Surface energy and mean nearest-neighbour distance for a set of films with (10-10) faces

The table covers 10 films with (10-10) faces. Their surface energy and mean nearest-neighbour distance were not measured but calculated, using CHGNet 0.3.0 as implemented in the chgnet package.

| crystal | crystal structure | film | surface energy (J/m²) | mean nearest-neighbour distance (Å) |
|---|---|---|---|---|
| BaMoS3(10-10) | P6_3/mmc | 17.3 Å | 0.077 | 2.6142 |
| KAu2(10-10) | P6_3/mmc | 5.0 Å | 0.142 | 2.9812 |
| Cd6TeSe2S3(10-10) | P31m | 13.0 Å | 0.150 | 2.5798 |
| CrTe(10-10) | NiAs type | 3.6 Å | 0.361 | 2.8106 |
| CuBi(10-10) | NiAs type | 11.3 Å | 0.368 | 2.6822 |
| Al(10-10) | hcp | 4.9 Å | 0.462 | 2.7867 |
| TiPdGe(10-10) | P-62m | 18.9 Å | 0.861 | 2.5748 |
| Ta2N(10-10) | P-31m | 4.6 Å | 1.728 | 2.1058 |
| Ni(10-10) | hcp | 12.9 Å | 1.821 | 2.4493 |
| Mg2ZnO3(10-10) | P-3m1 | 7.8 Å | 2.051 | 1.9802 |

In most pairs of crystals, the one with the higher surface energy had the smaller mean nearest-neighbour distance. Not every pair followed it. CrTe(10-10) had a higher surface energy than BaMoS3(10-10) (0.361 J/m² against 0.077 J/m²), but a mean nearest-neighbour distance of 2.8106 Å, which was larger than the 2.6142 Å of BaMoS3(10-10). Al(10-10) compared with Cd6TeSe2S3(10-10) is an exception too. Although the surface energy of Al(10-10) is higher (0.462 J/m² against 0.150 J/m²), its mean nearest-neighbour distance is larger: 2.7867 Å against 2.5798 Å. Of all entries, KAu2(10-10) had the largest mean nearest-neighbour distance, at 2.9812 Å, and Mg2ZnO3(10-10) the smallest, at 1.9802 Å.